### Crystals of space group R3m compared by bulk modulus, minimum optical phonon frequency and mean nearest-neighbour distance

Below are 8 crystals of space group R3m with their bulk modulus, minimum optical phonon frequency and mean nearest-neighbour distance, all computed with PET-MAD-S 1.6 using UPET 0.3.1.

```
crystal     bulk modulus (GPa)  min. optical phonon at Γ (cm⁻¹)  mean nearest-neighbour distance (Å)
MgZnSe2                     53                               56                               2.4857
MgGeSeS                     62                               57                               2.6597
ZrHf2Ti2N5                 233                               90                               2.2002
SrZrPt2Bi2                  65                               46                               2.7974
Si8GeSnC10                 197                               63                               1.8974
ZrTiCS                     161                              195                               2.3159
GaIn3Sb4                    44                               20                               2.7685
Al6GaAs7                    68                               38                               2.4579
```

In this table, a larger mean nearest-neighbour distance usually comes with a lower bulk modulus. An exception: SrZrPt2Bi2 has a larger mean nearest-neighbour distance than MgZnSe2 (2.7974 Å against 2.4857 Å), yet its bulk modulus is higher (65 GPa against 53 GPa).

The highest bulk modulus belongs to ZrHf2Ti2N5, at 233 GPa, and the lowest bulk modulus to GaIn3Sb4, at 44 GPa. If the table is split, the 3 crystals that contain zirconium come to a mean bulk modulus of 153 GPa, the rest to 85 GPa.